Calculated values of change in volume per atom and distance to the site's neighbours for 10 point defects in crystals that contain zinc are collected in the table. The calculations used PET-OMat-S in UPET.

| crystal | crystal structure | defect | change in volume (%) | mean distance to neighbours (Å) |
|---|---|---|---|---|
| ZnS | R3m | 20% C | -4.4 | 2.3149 |
| SrZn2Sb2 | P-3m1 | Ge-doped, cell of 30 atoms | -1.5 | 2.5524 |
| ZnCu2GeS4 | I-4 | Si-doped, cell of 32 atoms | -0.9 | 2.1735 |
| MgZn2O3 | I-4m2 | Fe-doped, −2.4% biaxial strain in the (001) plane, cell of 54 atoms | 0.1 | 1.9648 |
| ZnO | wurtzite | 4.17% N | 0.1 | 1.9382 |
| ZnCdSeS | P3m1 | Li-doped, cell of 36 atoms | 0.5 | 2.5804 |
| NaZnH3 | cubic perovskite | Cd-doped, cell of 40 atoms | 1.4 | 2.7083 |
| Zn5HgSe3S3 | P3m1 | Sb-doped, cell of 36 atoms | 2.0 | 2.6697 |
| MgZn5O6 | Cm | In-doped, cell of 36 atoms | 2.3 | 2.1119 |
| ScZnGaO4 | R3m | Pb-doped, cell of 28 atoms | 3.3 | 2.3577 |

- Of the crystals in the table, Pb-doped ScZnGaO4 has the largest change in volume per atom, 3.3 %, and ZnS with 20% C the smallest change in volume per atom, -4.4 %.
- No clear link between the change in volume per atom and the distance to the site's neighbours can be seen here.
- A mean change in volume per atom of 1.4 % belongs to the 4 crystals that contain oxygen. For the remaining crystals it is -0.5 %.